All values in the following table come from optB88-vdW calculations in CP2K 2026.2 and give the change in volume per atom and distance to the site's neighbours of 11 point defects in crystals that contain antimony.

| crystal | crystal structure | defect | change in volume (%) | mean distance to neighbours (Å) |
|---|---|---|---|---|
| ScGe2SbTe5 | P3m1 | 20% Bi | 2.16 | 2.980 |
| Sb2TeSe2 | R3m | P-doped, cell of 35 atoms | -1.03 | 2.937 |
| Sr2Ca2BiSbO | I4mm | As-doped, cell of 35 atoms | -1.62 | 3.305 |
| BSbN2 | P3m1 | S-doped, cell of 32 atoms | 0.64 | 2.043 |
| KNi2Sb2P2 | Immm | 25% Al | 4.03 | 2.382 |
| ScNi2Sb | Heusler | Ga-doped, cell of 32 atoms | -1.22 | 2.564 |
| GeSb2Se4 | R3m | Cd-doped, cell of 28 atoms | -1.15 | 2.910 |
| Ga3In3Sb5P | Pm | 10% Si | -2.31 | 2.594 |
| SnSb2Te4 | R-3m | I-doped, cell of 28 atoms | 1.77 | 3.304 |
| In2SbAs | I-42d | S-doped, cell of 32 atoms | 0.26 | 2.721 |
| BiSbTe2Se | Pm | 12.5% As | -3.61 | 3.066 |

Knowing the distance to the site's neighbours of a crystal here does not tell you much about its change in volume per atom, since the two are not related in any obvious way. Looking at the change in volume per atom, the values span from -3.61 % for BiSbTe2Se with 12.5% As to 4.03 % for KNi2Sb2P2 with 25% Al.